## Computed band gaps of crystals of space group Pm

We calculated the band gaps of 12 crystals of space group Pm with GLLB-SC in GPAW. The table reports the results. A separate relaxation with PBEsol supplied the crystal structures. The mean atomic mass in the table comes from the chemical formula, not from the calculations.

| crystal | mean atomic mass (u) | band gap (eV) |
|---|---|---|
| Si3Ge3N8 | 29.59 | 5.199 |
| Al7InN8 | 25.98 | 4.571 |
| MgZn3S4 | 43.59 | 4.084 |
| ZrSi2N4 | 29.06 | 4.063 |
| TaNbO5 | 50.55 | 3.903 |
| BaTiO3 | 46.64 | 3.850 |
| Al4AsP3 | 34.47 | 2.543 |
| Mg2Zn2Te2SeS | 68.20 | 2.256 |
| Al3GaAs2P2 | 45.31 | 2.204 |
| WSnO5 | 54.65 | 1.860 |
| Si2PbN4 | 45.63 | 1.817 |
| Ge5SnSe6 | 79.64 | 0.285 |

- The band gap is largest for Si3Ge3N8 (5.199 eV). It is smallest for Ge5SnSe6 (0.285 eV).
- Crystals with a higher mean atomic mass tend to have a smaller band gap.
- One exception is TaNbO5. Its mean atomic mass of 50.55 u exceeds the 45.31 u of Al3GaAs2P2, but its band gap (3.903 eV) is larger than that of Al3GaAs2P2 (2.204 eV).
- Averaged over the 4 crystals that contain nitrogen, the band gap is 3.912 eV. For the remaining crystals the mean is 2.623 eV.